# Formation energy and mean nearest-neighbour distance of crystals that contain zinc

The table below lists the formation energy and mean nearest-neighbour distance of 15 crystals that contain zinc, all calculated with r2SCAN in VASP 6.6.1.

| crystal | structure | formation energy (eV/atom) | mean nearest-neighbour distance (Å) |
|---|---|---|---|
| ZnF2 | rutile | −2.5968 | 2.02 |
| Mg2ZnO3 | C2/m | −2.5497 | 2.10 |
| MgZnO2 | Pm | −2.2800 | 1.97 |
| CaZn2O3 | I-4m2 | −2.0604 | 2.03 |
| ZnCdSn2O6 | R3 | −1.6981 | 2.06 |
| ZnSn2PbO6 | R3 | −1.6125 | 2.10 |
| ZnCd5O6 | P-3m1 | −1.2878 | 2.31 |
| Zn3Al2S6 | R3 | −1.1060 | 2.26 |
| ZnCd5Se4S2 | R3 | −0.7809 | 2.51 |
| Zn3Cd2TeS4 | R3m | −0.7566 | 2.41 |
| SrZn2Sb2 | P-3m1 | −0.6006 | 2.84 |
| ZnHgS2 | P3m1 | −0.5481 | 2.41 |
| Zn2Pb3Te4Se | C2/m | −0.4279 | 2.73 |
| Zn2NiCuS8 | P-1 | −0.3785 | 2.18 |
| Zn4Si3GeAs8 | C2 | −0.2190 | 2.37 |

As a rule of thumb, the formation energy tends to be higher where the mean nearest-neighbour distance is larger. There are exceptions. ZnCd5Se4S2 goes against this: its mean nearest-neighbour distance is larger than that of Zn2NiCuS8 (2.51 Å against 2.18 Å), yet its formation energy is lower (−0.7809 eV/atom against −0.3785 eV/atom). The formation energy ranges from −2.5968 eV/atom for ZnF2 up to −0.2190 eV/atom for Zn4Si3GeAs8.